### Crystals of space group C2/c that contain selenium and their calculated volume per atom, density and lattice parameter c

For 6 crystals of space group C2/c that contain selenium, the volume per atom, density and lattice parameter c were computed at the PET-OMat-S level with UPET. The results are collected in the table. Mean atomic masses are obtained from the formulas alone and were not calculated.

| crystal | mean atomic mass (u) | volume per atom (Å³) | density (g/cm³) | c (Å) |
|---|---|---|---|---|
| Na3BSe3 | 45 | 24.38 | 3.08 | 8.8445 |
| Na3BSeS2 | 32 | 22.60 | 2.34 | 8.6081 |
| MgH2SeO5 | 21 | 11.28 | 3.03 | 7.7598 |
| Pb3TeSe2 | 151 | 31.80 | 7.89 | 7.7556 |
| CoH2SeO5 | 24 | 11.22 | 3.62 | 7.7240 |
| KFeSe2 | 63 | 27.93 | 3.76 | 5.5840 |

Crystals with a larger lattice parameter c tend to have a lower density. This tendency is not followed by Na3BSe3 and Na3BSeS2. Although Na3BSe3 has the larger lattice parameter c (8.8445 Å against 8.6081 Å), its density is higher (3.08 g/cm³ against 2.34 g/cm³). Of all entries, the lattice parameter c is largest for Na3BSe3 (8.8445 Å) and smallest for KFeSe2 (5.5840 Å). The density is 3.03 g/cm³ for MgH2SeO5 and 7.89 g/cm³ for Pb3TeSe2, a clear difference, even though the lattice parameter c is almost the same (7.7598 Å and 7.7556 Å).